**Band gap and surface energy of films that contain lead**

We look at the band gap and surface energy of 10 films that contain lead. The numbers are calculated, not measured. The method is PBEsol, and the program is FLEUR.

| crystal | crystal structure | film | band gap (eV) | surface energy (J/m²) |
|---|---|---|---|---|
| PbS(001) | rock salt | 5.9 Å | 1.55 | 0.18 |
| PbTe(001) | rock salt | 6.4 Å | 1.19 | 0.19 |
| PbSe(001) | rock salt | 18.3 Å | 0.67 | 0.24 |
| Pb2SeS(110) | P4/mmm | 9.0 Å | 0.62 | 0.31 |
| NaPb3(111) | Cu3Au type | 16.8 Å | 0.00 | 0.42 |
| Pb5TeSe4(100) | C2/m | 12.6 Å | 0.65 | 0.45 |
| PbBi(110) | P4/mmm | 7.3 Å | 0.00 | 0.45 |
| Pb2TeS(11-20) | R-3m | 6.5 Å | 0.00 | 0.55 |
| AgSnPb(110) | Fmmm | 7.4 Å | 0.00 | 0.62 |
| Sc2ZnPb(110) | P4/mmm | 9.8 Å | 0.00 | 1.04 |

The surface energy and the band gap tend to move in opposite directions. A higher surface energy mostly comes with a smaller band gap. Compare Pb5TeSe4(100) with NaPb3(111). The surface energy of Pb5TeSe4(100) is higher, 0.45 J/m² against 0.42 J/m². But the band gap of Pb5TeSe4(100) is larger, 0.65 eV against 0.00 eV.